The band gaps listed here for 21 crystals of space group P1 are calculated values (SCAN, VASP 6.6.1). Relaxation of the structures had been done earlier, with PBEsol. The mean atomic mass follows directly from each formula and is not an output of the calculations.

```
crystal,mean atomic mass (u),band gap (eV)
GeSnBi2Te5,139,0.00
HfW3Se8,113,0.00
AuPtGe5Sn3,111,0.00
TaNbN,96,0.00
Zr3HfSe8,90,0.54
Te2Se7,90,0.38
AlGa3In2Sb3As3,88,0.00
ReWMo2As4P4,82,0.00
Si5GeSn2,56,0.33
La3Y3TaNbO14,54,3.58
ScGa4In3N8,49,1.34
Si10Ge5Sn,48,0.67
ScGa2InN4,44,2.01
HfSiGe2N4O2,44,3.57
MgZnCdO3,42,1.20
Sc3Ga4InN8,40,2.50
Zn4Si2GeSnN8,39,2.25
Sc2Al2GaInN6,34,2.48
YSc2AlN4,33,0.81
SiGeO4,27,4.84
ZrTi2Si3O12,26,4.66
```

The 5 crystals that contain oxygen have a mean band gap of 3.57 eV, the others one of 0.83 eV. In this table, a higher mean atomic mass usually comes with a smaller band gap. An exception: La3Y3TaNbO14 has a higher mean atomic mass than YSc2AlN4 (54 u against 33 u), yet its band gap is larger (3.58 eV against 0.81 eV).